A survey of crystals that contain selenium: computed band gap, density and Young's modulus

The table below collects the band gap, density and Young's modulus of 10 crystals that contain selenium, all of which were calculated at the PBE+D3(BJ) level with the unnamed code.

<table>
<tr><th>crystal</th><th>band gap (eV)</th><th>density (g/cm³)</th><th>Young's modulus (GPa)</th></tr>
<tr><td>Re2SeS3 (P3m1)</td><td>0.000</td><td>8.7</td><td>76</td></tr>
<tr><td>ZrHf2Se2S4 (C2/m)</td><td>0.530</td><td>6.0</td><td>65</td></tr>
<tr><td>Sb2Se3 (R-3m)</td><td>0.000</td><td>6.1</td><td>65</td></tr>
<tr><td>HfSeS (Cm)</td><td>0.537</td><td>6.9</td><td>65</td></tr>
<tr><td>BiSbSeS2 (R3m)</td><td>0.304</td><td>6.2</td><td>62</td></tr>
<tr><td>Bi4Se5S (Pm)</td><td>0.308</td><td>7.5</td><td>58</td></tr>
<tr><td>WSnSeS3 (P3m1)</td><td>0.000</td><td>6.6</td><td>57</td></tr>
<tr><td>Zr2Se3S (P-3m1)</td><td>0.000</td><td>5.3</td><td>44</td></tr>
<tr><td>Ga3InSe4 (P2_1/m)</td><td>0.646</td><td>5.2</td><td>43</td></tr>
<tr><td>GaIn3TeSe3 (Cm)</td><td>0.312</td><td>5.5</td><td>38</td></tr>
</table>

In most of these crystals a higher density is matched by a higher Young's modulus, although this holds as a tendency rather than a rule. One departure from the trend concerns Bi4Se5S and ZrHf2Se2S4. Although the density of Bi4Se5S is higher, at 7.5 g/cm³ compared with 6.0 g/cm³, its Young's modulus is lower, 58 GPa against 65 GPa. Averaged over the 7 crystals that contain sulfur, the Young's modulus is 61 GPa, while the other crystals average 49 GPa. GaIn3TeSe3 has the lowest Young's modulus in the table, 38 GPa, whereas that of Re2SeS3, 76 GPa, is the highest. Band gaps obtained with PBE+D3(BJ) generally fall below the measured values. Whether all of these crystals can be made is not something calculations of this kind can settle, and some of them exist only on paper.